# Crystals of space group Pmm2 that contain germanium compared by minimum direct gaps

Using G0W0@PBE in VASP, we obtained the minimum direct gaps of 6 crystals of space group Pmm2 that contain germanium. The table shows them. The crystal structures were relaxed with PBE beforehand. The column for mean atomic mass is derived from the formula rather than calculated.

\begin{tabular}{lrr}
\hline
crystal & mean atomic mass (u) & minimum direct gap (eV) \\
\hline
Si7Ge & 33.7 & 1.168 \\
ZrGeSn2O8 & 44.1 & 1.669 \\
SiGe & 50.4 & 1.101 \\
ZrHf2GeO8 & 54.1 & 2.079 \\
Ti2PdPtSiGe & 83.0 & 1.074 \\
Hf2PdPtSiGe & 126.5 & 1.196 \\
\hline
\end{tabular}

The mean atomic mass does not follow the minimum direct gap in any clear way here. The minimum direct gap is largest for ZrHf2GeO8, at 2.079 eV, and smallest for Ti2PdPtSiGe, at 1.074 eV.